We tabulate the density, effective electron mass and effective hole mass for 8 crystals of space group P4/mmm. Every entry was calculated. The method is r2SCAN+D3(BJ), and the program is GPAW.

```
crystal     density (g/cm³)  electron mass (mₑ)  hole mass (mₑ)
NaAgBr2                4.94                0.25           0.622
CsPbI2Br               4.76                0.18           0.146
CsGeI2Br               4.61                0.08           0.049
CsSnI2Br               4.34                0.07           0.038
Cs2CdCl2F2             4.08                0.49           1.171
NaAgCl2                3.98                0.32           0.692
K2CdH2Br2              3.37                0.48           0.489
K2CaH2Br2              2.35                0.83           2.248
```

Of all crystals here, NaAgBr2 has the highest density. Its value is 4.94 g/cm³. The lowest density is that of K2CaH2Br2, at 2.35 g/cm³. The effective electron mass mostly falls as the density grows. A few crystals may break this pattern. Compare NaAgBr2 with CsSnI2Br. The density is higher for NaAgBr2, at 4.94 g/cm³ against 4.34 g/cm³. The effective electron mass of NaAgBr2, 0.25 mₑ, is nevertheless larger than that of CsSnI2Br, 0.07 mₑ.